The table collects the calculated maximum zone-centre phonon frequency without LO shift and shear modulus of 15 crystals of three elements, obtained with PET-MAD-S 1.6 as implemented in UPET 0.3.1.

| crystal | structure | max. phonon at Γ, no LO shift (cm⁻¹) | shear modulus (GPa) |
|---|---|---|---|
| Zn3Ag3Au2 | P4mm | 164.44 | 24.5 |
| Ba3Hf2Te7 | I4/mmm | 166.73 | 15.2 |
| Ge3SnSe4 | C2/m | 173.28 | 32.5 |
| InPt6As | P4/mmm | 173.74 | 37.8 |
| Hg4Te3S | P-4m2 | 202.70 | 11.4 |
| LaZr3Si4 | Pm | 357.39 | 69.7 |
| Cu3AsP | Cmme | 368.70 | 27.9 |
| In7P3N4 | R3m | 563.51 | 40.5 |
| Sc5GaN6 | C2/m | 663.24 | 150.6 |
| Al2PN | Cm | 673.73 | 73.8 |
| CdGeB4 | Pmmm | 743.82 | 45.5 |
| TaSiC2 | R-3m | 817.04 | 133.1 |
| WMoO4 | P-42_1m | 817.26 | 131.7 |
| CrWO6 | P4/mmm | 854.87 | 124.1 |
| HfGe5N8 | R-3m | 876.50 | 151.3 |

Crystals with a higher shear modulus tend to have a higher maximum zone-centre phonon frequency without LO shift as well. Counter to the trend, Sc5GaN6 shows a maximum zone-centre phonon frequency without LO shift of 663.24 cm⁻¹, which is lower than the 854.87 cm⁻¹ found for CrWO6, even though Sc5GaN6 has the higher shear modulus (150.6 GPa against 124.1 GPa). Values of the shear modulus range from 11.4 GPa for Hg4Te3S to 151.3 GPa for HfGe5N8.